# Results for crystals that contain zirconium: band gaps

Using GPAW 26.7.0, GLLB-SC calculations were carried out for 17 crystals that contain zirconium. The table holds their calculated band gaps. Structure relaxation had been done earlier with PBEsol. Unlike the other columns, the mean atomic mass came from the formula rather than from the calculations.

```
crystal,structure,mean atomic mass (u),band gap (eV)
ZrSe2,P2_1/c,83,0.8
ZrGe2N4,R3m,42,2.0
ZrSiC2,R3m,36,2.0
ZrHf2Si2GeN8,C2,49,3.5
ZrSi2N4,P2_1/m,29,3.7
ZrSnPb2O6,Pmm2,72,4.3
Ba3ZrTi2O9,Cmm2,50,4.4
Ba2ZrTiO6,Fm-3m,51,4.7
Zr3TiO8,I-42m,37,5.8
Ba2ZrO4,I4/mmm,61,5.9
CaSc2ZrO6,P2_1/c,32,6.0
BaZr2PbO6,P4/mmm,62,6.1
SrZrO3,Imma,45,6.7
ZrO2,P4_2/nmc,41,7.2
Zr2HfGeO8,I-4,47,7.2
ZrHfO4,I-4m2,56,7.3
ZrO2,Pnma,41,7.3
```

Across the entries, the band gap and the mean atomic mass varied without a clear pattern between them. Ba2ZrO4 and CaSc2ZrO6 had nearly the same band gap (5.9 eV and 6.0 eV) but clearly different mean atomic masses (61 u and 32 u). The 12 crystals that contain oxygen had a mean band gap of 6.1 eV. The others had a mean of 2.4 eV.